The following table contains calculated density of states near the Fermi level and work function for 9 films with (100) faces that contain silicon. All calculations used LDA and were run in GPAW. Prior to these calculations, the geometries were optimised with r2SCAN.

```
crystal,crystal structure,film,DOS within 0.2 eV of the Fermi level (states/eV per atom),work function (eV)
TiSi(100),Cmmm,5.4 Å,0.94,4.2
Hf2TaSi2(100),P4/mbm,16.9 Å,0.65,4.2
VWSi4(100),Cmmm,11.2 Å,0.67,4.4
Ti2Ag2SiGe(100),Pmn2_1,3.8 Å,0.84,4.4
TiTaSi4(100),Amm2,5.3 Å,0.64,4.8
TaSiAs(100),P4/nmm,5.2 Å,0.89,4.9
Si4SnC(100),Imm2,7.1 Å,0.30,5.0
CoNi2Si6(100),I4/mmm,7.6 Å,0.26,5.1
PdPtSi(100),I-4m2,12.1 Å,0.32,5.3
```

There is a general tendency for the work function to decrease as the density of states near the Fermi level increases. A comparison of TaSiAs(100) and Hf2TaSi2(100) runs against this tendency. TaSiAs(100) has the higher density of states near the Fermi level of the two (0.89 states/eV per atom against 0.65 states/eV per atom), while its work function (4.9 eV) is larger than that of Hf2TaSi2(100) (4.2 eV). Averaged over the 3 crystals that contain titanium, the work function is 4.5 eV. For the other crystals the average is 4.8 eV.